**Results for crystals of space group Pbam that contain oxygen: longitudinal speed of sound, transverse speed of sound, Young's modulus and lattice parameter b**

The table lists the longitudinal speed of sound, transverse speed of sound, Young's modulus and lattice parameter b of 6 crystals of space group Pbam that contain oxygen, calculated with MACE-MPA-0 in MACE 0.3.16.

```
crystal  longitudinal speed of sound (km/s)  transverse speed of sound (km/s)  Young's modulus (GPa)  b (Å)
Ca2GeO4                                 7.2                               4.0                 172.85   9.37
Zn2SiO4                                 6.8                               3.3                 162.11   9.50
Ca2SnO4                                 6.6                               3.6                 155.71   9.82
Ca2PbO4                                 5.5                               3.0                 133.35   9.95
Cd2SnO4                                 5.1                               2.4                 118.98  10.11
Ba2SnO4                                 4.5                               2.4                  92.95  10.59
```

The largest lattice parameter b in the table belongs to Ba2SnO4 (10.59 Å), the smallest to Ca2GeO4 (9.37 Å). Ranking the crystals by longitudinal speed of sound reverses their ranking by lattice parameter b, without exception. Down one group, with everything else unchanged, the lattice parameter b rises throughout: Ca2GeO4 9.37 Å, Ca2SnO4 9.82 Å, Ca2PbO4 9.95 Å. The 3 crystals that contain tin have a mean lattice parameter b of 10.17 Å, the others a mean of 9.61 Å.